The table below lists the minimum direct gap and effective hole mass of 10 crystals that contain oxygen, as I calculated them with PBEsol in CP2K 2026.2. The crystal structures come from an earlier relaxation with rev-vdW-DF2. Unlike the other columns, the mean atomic mass comes from the formula, not from the calculations.

| crystal | structure | minimum direct gap (eV) | hole mass (mₑ) | mean atomic mass (u) |
|---|---|---|---|---|
| Sr2Pb2SO3 | Fmm2 | 0.5 | 0.25 | 84 |
| WMoO4 | P-6m2 | 1.3 | 0.49 | 57 |
| Sn5O6 | P2_1/c | 1.7 | 0.76 | 63 |
| ZnSn3O4 | P4mm | 1.6 | 0.85 | 61 |
| CdSn3O4 | P4mm | 1.2 | 0.86 | 67 |
| Ge5O6 | P2_1/c | 2.1 | 0.91 | 42 |
| MgSn3O4 | P4mm | 1.7 | 0.94 | 56 |
| CdGeSn2O4 | Cm | 0.7 | 1.56 | 61 |
| WMoO6 | Pmc2_1 | 2.3 | 1.68 | 47 |
| WMo3O12 | Pm | 2.2 | 1.72 | 41 |

Crystals with a higher mean atomic mass mostly have a smaller effective hole mass. One deviation concerns CdSn3O4 and WMoO4: with 67 u against 57 u, CdSn3O4 has the higher mean atomic mass, yet its effective hole mass, 0.86 mₑ, is larger than the 0.49 mₑ of WMoO4. Compared with Ge5O6, CdGeSn2O4 is also out of line. Its mean atomic mass is higher (61 u against 42 u), whereas its effective hole mass is larger (1.56 mₑ against 0.91 mₑ). In this table the largest effective hole mass belongs to WMo3O12, with 1.72 mₑ, and the smallest effective hole mass to Sr2Pb2SO3, with 0.25 mₑ.